**Crystals that contain titanium compared by band gaps**

We calculated the band gaps for 12 crystals that contain titanium with r2SCAN0 in VASP, and the results are listed below. A different method, PBE, was used earlier to relax the crystal structures. One column is different from the rest: the mean atomic mass follows from the formula and is not a calculated result.

```
crystal,structure,mean atomic mass (u),band gap (eV)
TiGeO4,Cmmm,30.75,3.921
BaLa2TiO6,R32,55.90,4.536
SrTiO3,R3m,36.70,4.601
HfTiO4,Cmmm,48.39,4.603
Ba2ZrTiO6,Fm-3m,50.97,4.854
Sr2ZrTiO6,Fm-3m,41.03,5.021
Ca2ZrTiO6,Fm-3m,31.52,5.102
Ba2TiSnO6,Fm-3m,53.72,5.195
ZrHfTi2O8,P2,41.12,5.394
HfTiO4,Pc,48.39,5.480
Sr2TiSnO6,I4/m,43.78,5.491
TiSnO4,Pnc2,38.43,5.496
```

Of all the crystals in the table, TiSnO4 has the largest band gap, 5.496 eV, and TiGeO4 has the smallest, 3.921 eV. If you compare the mean atomic mass with the band gap, no clear pattern shows up in this table. We can split the table into two groups: 3 crystals that contain tin, with a mean band gap of 5.394 eV, and the rest, with a mean of 4.835 eV. For Ca2ZrTiO6 5.102 eV, Sr2ZrTiO6 5.021 eV, Ba2ZrTiO6 4.854 eV, where one element moves down its group and the rest stays the same, the band gap drops from each crystal to the next.